Below are 13 point defects in crystals that contain copper. Their outward shift of the neighbours, defect formation energy and maximum shift of a host atom were calculated with PBE. The program was VASP.

```
crystal	crystal structure	defect	mean outward shift of neighbours (Å)	defect formation energy (eV)	max. shift of a host atom (Å)
GaCu3	P6_3/mmc	Cu-on-Ga antisite, cell of 24 atoms	-0.02	0.649	0.02
Cu	fcc	Cu vacancy, cell of 26 atoms	-0.02	0.951	0.02
Al5CuWMo	P4/mmm	Al-on-W antisite, cell of 32 atoms	0.01	1.470	0.08
CuAu7	C2/m	Au vacancy (site 3 of 4), cell of 23 atoms	-0.04	0.623	0.10
Al2NiCu	P4/mmm	Al-on-Ni antisite, cell of 32 atoms	0.11	2.462	0.11
CuS2	Pa-3	S vacancy, cell of 23 atoms	0.04	0.913	0.14
Al2CuRu	P4/mmm	Ru-on-Cu antisite, cell of 32 atoms	-0.02	-1.126	0.14
Ba2LaCu3O7	Pmmm	O vacancy (site 2 of 4), cell of 25 atoms	0.09	0.826	0.19
InCuSe2	P3m1	Cu-on-In antisite, cell of 36 atoms	-0.19	0.226	0.22
InCu7O4	P2/m	O vacancy (3-fold site), cell of 23 atoms	-0.23	2.355	0.37
LiCuO	C2/m	Cu vacancy (5-fold site), cell of 23 atoms	0.78	0.377	1.24
Al4InCuS8	R3m	S vacancy (next to 3 Al and 1 In), cell of 27 atoms	-0.12	2.812	1.35
CuI	zinc blende	I vacancy, cell of 31 atoms	2.39	2.161	2.39
```

In this table the maximum shift of a host atom and the defect formation energy show no clear relation.